### Computed estimated Vickers hardness and elastic constant C44 of crystals that contain nitrogen

This table collects calculated estimated Vickers hardness and elastic constant C44 for 7 crystals that contain nitrogen. The calculations used PBE and were carried out in VASP 6.6.1.

| crystal | estimated Vickers hardness (GPa) | C44 (GPa) |
|---|---|---|
| AlB2PN2 (I-4m2) | 24.71 | 191.76 |
| B3P2N (P3m1) | 21.84 | 140.52 |
| InAlN2 (R3m) | 11.26 | 61.45 |
| GaInN2 (P3m1) | 10.46 | 59.04 |
| AlIn3N4 (P3m1) | 9.08 | 51.91 |
| Al2Ga3InP3N3 (P31m) | 8.23 | 47.15 |
| Ga3As2N (P3m1) | 5.20 | 37.44 |

Of the crystals in the table, AlB2PN2 has the highest elastic constant C44, at 191.76 GPa, and Ga3As2N has the lowest elastic constant C44, at 37.44 GPa. Sorted by elastic constant C44, the crystals stand in exactly the same order as sorted by estimated Vickers hardness.